Maximum shift of a host atom, maximum atomic spin moment and maximum gap near the Fermi level of magnesium vacancies

The table lists the maximum shift of a host atom, maximum atomic spin moment and maximum gap near the Fermi level of 8 magnesium vacancies, all calculated with PBE in VASP.

```
crystal    crystal structure                                      defect  max. shift of a host atom (Å)  max. spin moment of an atom (μB)  max. gap near the Fermi level (eV)
Mg4SiSnO8               P2/m  Mg vacancy (5-fold site), cell of 27 atoms                          0.480                             0.410                               3.007
Mg3Zn5O8                  Pm  Mg vacancy (site 3 of 3), cell of 31 atoms                          0.335                             0.313                               1.472
MgZnO2                  Cmmm                Mg vacancy, cell of 31 atoms                          0.301                             0.301                               1.928
Mg7ZnO8                 P2/m  Mg vacancy (site 2 of 5), cell of 31 atoms                          0.149                             0.247                               3.557
Mg5ZnO6                 C2/m  Mg vacancy (site 2 of 3), cell of 35 atoms                          0.183                             0.247                               3.458
RbMgF3      cubic perovskite                Mg vacancy, cell of 34 atoms                          0.259                             0.188                               7.231
Mg5CdO6                 C2/m  Mg vacancy (site 2 of 3), cell of 35 atoms                          0.245                             0.170                               2.834
MgO                rock salt                Mg vacancy, cell of 31 atoms                          0.102                             0.150                               4.589
```

The table shows a tendency for the maximum atomic spin moment to rise along with the maximum shift of a host atom. Compare the Mg vacancy in Mg5CdO6 and the Mg vacancy in Mg7ZnO8: the maximum shift of a host atom is 0.245 Å for the Mg vacancy in Mg5CdO6 and 0.149 Å for the Mg vacancy in Mg7ZnO8, while the maximum atomic spin moment is 0.170 μB and 0.247 μB. Against the tendency, the maximum atomic spin moment of the Mg vacancy in Mg5CdO6 is smaller. Of all entries, the Mg vacancy in Mg4SiSnO8 has the largest maximum shift of a host atom, 0.480 Å, and the Mg vacancy in MgO the smallest, 0.102 Å.